The band gaps given here for 15 crystals of space group R-3m are results of revPBE calculations carried out with Elk. Structures relaxed beforehand with PBEsol were used. The mean atomic mass is not a calculated result but follows from the formula.

```
crystal  mean atomic mass (u)  band gap (eV)
InAgSe2                  95.2           0.00
TiCdN2                   47.1           0.84
InCuO2                   52.6           0.43
CaMgS2                   32.1           2.76
AgSn                    113.3           0.00
CoAg                     83.4           0.00
GaP                      50.3           0.83
HfTi                    113.2           0.00
Sb                      121.8           0.00
CoRh                     80.9           0.00
BaMgS2                   56.4           2.05
SrMgS2                   44.0           2.65
TlBiS2                  119.4           0.31
LiInSe2                  69.9           0.91
AuPt                    196.0           0.00
```

For CaMgS2 2.76 eV, SrMgS2 2.65 eV, BaMgS2 2.05 eV, differing only in one element taken down a group, each step lowers the band gap. Where the band gap is larger, the mean atomic mass is usually lower.

This does not hold for TlBiS2 and CoAg. The band gap of TlBiS2 is larger, 0.31 eV against 0.00 eV, while its mean atomic mass is higher, 119.4 u against 83.4 u. For the 3 crystals that contain magnesium, the band gap averages 2.49 eV. The remaining crystals average 0.28 eV.